Crystals that contain boron: densities of states near the Fermi level

We run LDA calculations in GPAW on 20 crystals that contain boron and collect their densities of states near the Fermi level in the table below. We don't relax the structures in these runs. That step uses PBEsol, a different method, and happens first. The formula alone fixes the mean atomic mass, so that column needs no calculation.

```
crystal,structure,DOS within 0.2 eV of the Fermi level (states/eV per atom),mean atomic mass (u)
InBAsN,R3m,0.04,53.6
B3PN2,P3m1,0.06,15.2
ZnSiB2C,Pmn2_1,0.11,25.4
AlB3P4,P3m1,0.12,22.9
TaVBe2B2,P-6m2,0.13,45.3
LiAg2BN2,I4/mmm,0.20,43.6
MnCrB8,P2/m,0.27,19.3
GaCu2Si2B,P-6m2,0.27,44.0
Nb3B2,P4/mbm,0.27,60.1
FeB4,Pnnm,0.33,19.8
CrCoB8,P2/m,0.35,19.7
FeNiW4B4,C2/m,0.39,89.3
AlInB2Sb4,P222,0.39,81.3
ScIn3B3,R3m,0.40,60.3
Cr3AlB4,Pmmm,0.48,28.3
ScGe3B3,R3m,0.49,42.2
Ni2B,I4/mcm,0.60,42.7
ScPb3B3,R3m,0.62,99.9
FeCoB2,Pmc2_1,0.67,34.1
FeNiB,Ima2,0.83,41.8
```

- FeNiB has the highest density of states near the Fermi level in the table, 0.83 states/eV per atom, and InBAsN has the lowest, 0.04 states/eV per atom.
- Sorting by density of states near the Fermi level doesn't sort the crystals by mean atomic mass in any clear way.
- If we split the table, the 3 crystals that contain nickel average 0.61 states/eV per atom in density of states near the Fermi level, while the rest average 0.31 states/eV per atom.